Point defects in crystals that contain gold: defect formation energy and maximum shift of a host atom

Here are 11 point defects in crystals that contain gold with their defect formation energy and maximum shift of a host atom, all calculated with PBEsol in Quantum ESPRESSO 7.5.

| crystal | crystal structure | defect | defect formation energy (eV) | max. shift of a host atom (Å) |
|---|---|---|---|---|
| RbAu | CsCl type | Rb interstitial, cell of 33 atoms | 0.0 | 2.7 |
| RbLaAu4O8 | I-4 | Au interstitial, cell of 29 atoms | 4.3 | 0.8 |
| AuPt | R-3m | N interstitial, cell of 33 atoms | 2.1 | 0.2 |
| AuPd3Sn2 | P-3m1 | Pd vacancy (14-fold site), cell of 35 atoms | 0.8 | 0.2 |
| Ni2AuSn | Heusler | Ni-on-Sn antisite, cell of 32 atoms | 1.5 | 0.1 |
| Cu3Au | P-6m2 | Au vacancy, cell of 35 atoms | 0.3 | 0.1 |
| Zr3Au | Pm-3n | Au-on-Zr antisite, cell of 32 atoms | 1.4 | 0.1 |
| Al2Au | antifluorite | Al vacancy, cell of 23 atoms | 1.2 | 0.0 |
| AuPd | R-3m | Pd vacancy, cell of 31 atoms | 1.3 | 0.0 |
| Au3Pd | I4/mmm | Pd vacancy, cell of 31 atoms | 0.6 | 0.0 |
| Cu3Au5 | I4/mmm | Cu vacancy (next to 10 Au and 2 Cu), cell of 31 atoms | 0.5 | 0.0 |

The defect formation energy ranges from 0.0 eV for the Rb interstitial in RbAu up to 4.3 eV for the Au interstitial in RbLaAu4O8. Here the defect formation energy and the maximum shift of a host atom seem unrelated, at least in any way the table makes clear.

I treat the defects as neutral and take their energies for atoms exchanged with the pure elements.